We collect here the substitution energy and distance to the site's neighbours of 12 point defects in crystals that contain zinc. Each value was computed with PBEsol using Quantum ESPRESSO.

| crystal | crystal structure | defect | substitution energy (eV) | mean distance to neighbours (Å) |
|---|---|---|---|---|
| MgZn2 | cubic Laves | Sc-doped, cell of 24 atoms | -0.9 | 3.0199 |
| Mn3Zn2O8 | P6_3mc | Al-doped, cell of 26 atoms | -4.0 | 1.9337 |
| ZrZn2 | cubic Laves | Nb-doped, cell of 24 atoms | 0.5 | 3.0071 |
| Zn6SeS5 | P3m1 | P-doped, cell of 48 atoms | 2.3 | 2.2964 |
| Sr2ZnN2 | I4/mmm | Al-doped, cell of 25 atoms | -0.3 | 1.7718 |
| La2TiZnO6 | R-3 | Hf-doped, cell of 30 atoms | 1.9 | 2.0719 |
| MgZn3O4 | Pm-3m | N-doped, cell of 32 atoms | 4.7 | 2.0899 |
| MgZn2O3 | P3m1 | Ga-doped, cell of 36 atoms | -0.1 | 1.8922 |
| HfZn2 | cubic Laves | Zr-doped, cell of 24 atoms | -0.2 | 3.0331 |
| ZnGeN2 | R3m | C-doped, −0.8% biaxial strain in the (0001) plane, cell of 28 atoms | 3.0 | 1.9136 |
| Zn3SeS2 | P3m1 | Cd-doped, cell of 36 atoms | 0.5 | 2.5441 |
| Hf2ZnCuSi4 | P-4m2 | Cd-doped, cell of 32 atoms | 1.1 | 2.6189 |

The table shows no clear relation between the substitution energy and the distance to the site's neighbours. The defect energies assume exchange of atoms with the pure elements. The defects themselves are neutral.